### Maximum atomic spin moment and gap between filled and empty levels of point defects in crystals that contain lithium

The table below lists the maximum atomic spin moment and gap between filled and empty levels of 8 point defects in crystals that contain lithium, all calculated with PBEsol in Quantum ESPRESSO.

| crystal | crystal structure | defect | max. spin moment of an atom (μB) | gap between filled and empty levels (eV) |
|---|---|---|---|---|
| LiHS | Pmc2_1 | 12.5% Mn | 3.5 | 0.339 |
| Li4NCl | C2/m | Pb-doped, −1.5% biaxial strain in the (10-10) plane, cell of 24 atoms | 0.1 | 0.220 |
| LiBO2 | I-42d | 12.5% Zn | 0.1 | 0.136 |
| BaSrLi2F6 | P4/mmm | 25% Cd | 0.1 | 0.117 |
| Li2ZrWO6 | R3 | Li-on-W antisite, cell of 40 atoms | 0.6 | 0.000 |
| Li7NbO6 | R3 | Li vacancy (site 3 of 3), cell of 27 atoms | 0.1 | 0.000 |
| LiNbF6 | R-3 | Li vacancy, cell of 31 atoms | 0.1 | 0.000 |
| Li3N | P6/mmm | Pt-doped, +1% biaxial strain in the (0001) plane, cell of 32 atoms | 0.3 | 0.000 |

We see no clear connection between the gap between filled and empty levels and the maximum atomic spin moment among these crystals.